The table lists volume per atom, density, formation energy and maximum atomic spin moment for 19 crystals of space group R-3m. We compute all values with PBEsol in VASP.

```
crystal       volume per atom (Å³)  density (g/cm³)  formation energy (eV/atom)  max. spin moment of an atom (μB)
Cs4MnAs2Cl12                28.573              3.6                      -1.424                             4.309
LaNd3Zr4O14                 13.659              6.4                      -3.557                             2.832
Mn2PF                       13.300              5.0                      -0.574                             3.417
Co5Cu3                      10.739              9.4                       0.146                             1.590
Zr2HfCrF12                  17.879              3.7                      -3.227                             3.951
Li4Mn3NiO8                   8.237              4.8                      -1.815                             2.174
Gd2PSe                      23.267              7.6                      -1.868                             6.766
Co3Sn2S2                    14.982              7.6                      -0.457                             0.315
FeCo2Pt4                    13.506             16.8                      -0.055                             2.847
VMn3Cu2O8                    9.818              5.7                      -1.612                             2.519
BaNiSe2                     23.490              6.3                      -0.800                             1.111
Ni5Cu3                      10.677              9.4                       0.022                             0.387
Li3Fe3PtO8                   9.802              5.8                      -1.353                             3.790
GdGa                        24.688              7.6                      -0.399                             6.845
ScAl3Cu2O8                   9.968              4.5                      -2.400                             0.611
Ta7Fe6                      14.136             14.5                      -0.211                             1.211
Ba3Mn2S8                    24.084              4.1                      -1.209                             1.709
Co3Ir                       11.635             13.2                       0.099                             1.709
Fe2NiPt                     12.349             12.3                       0.016                             2.701
```

The formation energy and the density tend to rise together here: a higher formation energy usually comes with a higher density. Compare Ba3Mn2S8 with LaNd3Zr4O14: the formation energy of Ba3Mn2S8 is higher (-1.209 eV/atom against -3.557 eV/atom), and still its density is lower, at 4.1 g/cm³ against 6.4 g/cm³. The comparison of Mn2PF with Gd2PSe yields a further exception. Here Mn2PF shows the higher formation energy, -0.574 eV/atom against -1.868 eV/atom for Gd2PSe, and still its density is lower, namely 5.0 g/cm³ rather than 7.6 g/cm³.

These calculations do not show whether all of these crystals can be made, and some exist only on paper.